Computed formation energy and density of crystals of space group P2

The table below lists the formation energy and density of 18 crystals of space group P2, calculated with r2SCAN in GPAW.

| crystal | formation energy (eV/atom) | density (g/cm³) |
|---|---|---|
| W5Mo3 | 0.00 | 15.786 |
| LaLuTaNbO8 | -3.46 | 7.713 |
| ZrTiTa4Si12 | -0.48 | 7.521 |
| HfGe2SnO8 | -2.24 | 7.457 |
| HfTiSi2Ge2 | -0.43 | 7.429 |
| GeSn3Pb4 | 0.13 | 7.138 |
| Hf2TiGeO8 | -3.10 | 6.723 |
| Ge3SnO8 | -1.78 | 6.567 |
| TiNbWSi6 | -0.45 | 6.510 |
| ZrTiSi2Ge2 | -0.46 | 5.827 |
| ZrMoSi4 | -0.44 | 5.571 |
| ZrTiNb4Si12 | -0.53 | 5.282 |
| ZrTiMoSi6 | -0.47 | 5.093 |
| TiVMoSi6 | -0.47 | 5.027 |
| ZrTiV4Si12 | -0.44 | 4.637 |
| HfSiGeO6 | -2.66 | 3.819 |
| ZrSiGeO6 | -2.66 | 2.915 |
| TiSiGeO6 | -2.58 | 2.697 |

The lowest density belongs to TiSiGeO6, at 2.697 g/cm³. The highest belongs to W5Mo3, at 15.786 g/cm³. Knowing the density of one of these crystals doesn't tell you much about its formation energy. The density rises steadily along the series ZrTiV4Si12 4.637 g/cm³, ZrTiNb4Si12 5.282 g/cm³, ZrTiTa4Si12 7.521 g/cm³, in which one element descends its group of the periodic table.